The table lists 8 crystals that contain tellurium with their formation energy, density and band gap. All values were calculated with r2SCAN in the unnamed code.

```
crystal,structure,formation energy (eV/atom),density (g/cm³),band gap (eV)
MgZn2PbTe4,P-4m2,-0.5641,5.320,1.1
GaCuTe2,I4_1/amd,-0.0894,7.126,0.0
LiAl3Ag2Te6,P31m,-0.4328,5.492,0.5
Cs2BiSbTe4,C2/m,-0.6752,5.651,1.0
ScTe,NiAs type,-1.3618,5.582,0.0
CuPbTe2,P4/mmm,0.0158,7.760,0.0
In2GeTe,I-42d,-0.2480,5.448,0.2
HgPb2Te2Se,I4/mmm,-0.3513,8.140,0.0
```

In general, a higher density goes with a smaller band gap. Cs2BiSbTe4 and In2GeTe break the tendency. With 5.651 g/cm³, Cs2BiSbTe4 has a higher density than In2GeTe, which has 5.448 g/cm³. Yet the band gap of Cs2BiSbTe4, 1.0 eV, is larger than that of In2GeTe, 0.2 eV. The density ranges from 5.320 g/cm³ for MgZn2PbTe4 to 8.140 g/cm³ for HgPb2Te2Se.